# Results for films that contain magnesium: mean nearest-neighbour distance and surface energy

The mean nearest-neighbour distance and surface energy of 11 films that contain magnesium follow, all computed in SevenNet 0.13.0 with SevenNet-0.

| crystal | crystal structure | film | mean nearest-neighbour distance (Å) | surface energy (J/m²) |
|---|---|---|---|---|
| MgSiO3(001) | C2/m | 5.5 Å | 1.698 | 1.19 |
| Mg3Zn2CdO6(10-10) | P31m | 5.0 Å | 1.938 | 1.09 |
| Mg3NiC4(010) | Immm | 6.5 Å | 1.739 | 1.00 |
| MgZn2O3(010) | Imm2 | 4.8 Å | 1.910 | 0.92 |
| Mg4ZnO5(010) | Immm | 4.2 Å | 2.132 | 0.85 |
| Mg2Ti3O8(100) | C2/m | 4.9 Å | 1.902 | 0.80 |
| Li2Mg3Au(10-10) | P-3m1 | 16.1 Å | 2.813 | 0.59 |
| MgZnF4(100) | P-42_1m | 9.5 Å | 1.989 | 0.56 |
| MgGeP2(110) | I-42d | 4.1 Å | 2.333 | 0.54 |
| LiMgSn(110) | half-Heusler | 6.7 Å | 2.722 | 0.41 |
| MgZnSe2(11-20) | R3m | 8.3 Å | 2.467 | 0.40 |

Across the table, mean nearest-neighbour distances and surface energies mostly move in opposite directions. Exceptions exist, among them Mg3Zn2CdO6(10-10) and Mg2Ti3O8(100). The mean nearest-neighbour distance of Mg3Zn2CdO6(10-10) is larger (1.938 Å versus 1.902 Å), while its surface energy is higher (1.09 J/m² versus 0.80 J/m²). The mean nearest-neighbour distance ranges from 1.698 Å for MgSiO3(001) to 2.813 Å for Li2Mg3Au(10-10).